# Computed maximum atomic spin moment and surface energy for a set of films with (110) faces that contain nickel

The following table gives the maximum atomic spin moment and surface energy of 8 films with (110) faces that contain nickel, as calculated in the unnamed code with PBEsol.

| crystal | crystal structure | film | max. spin moment of an atom (μB) | surface energy (J/m²) |
|---|---|---|---|---|
| Fe5Ni4Pt(110) | P4/mmm | 3.6 Å | 2.91 | 2.592 |
| In2CoNi(110) | P4/mmm | 4.4 Å | 1.21 | 1.220 |
| Fe2Co3Ni(110) | Pmm2 | 4.0 Å | 2.75 | 2.445 |
| NiPd(110) | P4/mmm | 3.8 Å | 0.92 | 2.078 |
| FeNi(110) | P4/mmm | 8.7 Å | 2.91 | 2.806 |
| Fe2CoNi2(110) | I4/mmm | 5.2 Å | 2.88 | 2.789 |
| NiCuO4(110) | Imma | 6.0 Å | 0.35 | 0.867 |
| Ni(110) | fcc | 8.6 Å | 0.78 | 2.736 |

- The 4 crystals that contain iron have a mean maximum atomic spin moment of 2.86 μB. For the others, the mean is 0.81 μB.
- The maximum atomic spin moment and the surface energy mostly move in the same direction. A crystal with a larger maximum atomic spin moment usually also has a higher surface energy.
- Comparing In2CoNi(110) with Ni(110) shows an exception. The maximum atomic spin moment of In2CoNi(110) is larger (1.21 μB against 0.78 μB), while its surface energy is lower (1.220 J/m² against 2.736 J/m²).